### Properties of films that contain zinc: mean nearest-neighbour distance and surface energy

Calculated values of mean nearest-neighbour distance and surface energy are given below for 9 films that contain zinc. All calculations were performed with SevenNet-0+D3(BJ) in SevenNet.

```
crystal            crystal structure   film  mean nearest-neighbour distance (Å)  surface energy (J/m²)
ZnCdTe2(11-20)                  P3m1  6.6 Å                               2.6624                  0.343
ZnHg2Te2Se(100)                I-4m2  6.7 Å                               2.6409                  0.331
ZnCdSe2(11-20)                  P3m1  8.3 Å                               2.4810                  0.432
Zn5Te2Se2S(11-20)                R3m  6.1 Å                               2.4339                  0.490
Mg2ZnCdS4(11-20)                P3m1  6.0 Å                               2.3720                  0.725
CdZnS2(11-20)                   P3m1  3.9 Å                               2.3266                  0.482
ZnO(110)                 zinc blende  6.5 Å                               1.9239                  1.166
MgZnO2(11-20)                   P3m1  4.9 Å                               1.9185                  1.464
MgZn2O3(100)                  Cmc2_1  4.9 Å                               1.9135                  1.229
```

In general, the mean nearest-neighbour distance is smaller where the surface energy is higher. An exception is seen for ZnCdTe2(11-20) and ZnHg2Te2Se(100): ZnCdTe2(11-20) has the higher surface energy of the two (0.343 J/m² against 0.331 J/m²), yet its mean nearest-neighbour distance is larger (2.6624 Å against 2.6409 Å). At the top of the range in mean nearest-neighbour distance stands ZnCdTe2(11-20) with 2.6624 Å. At the bottom stands MgZn2O3(100) with 1.9135 Å.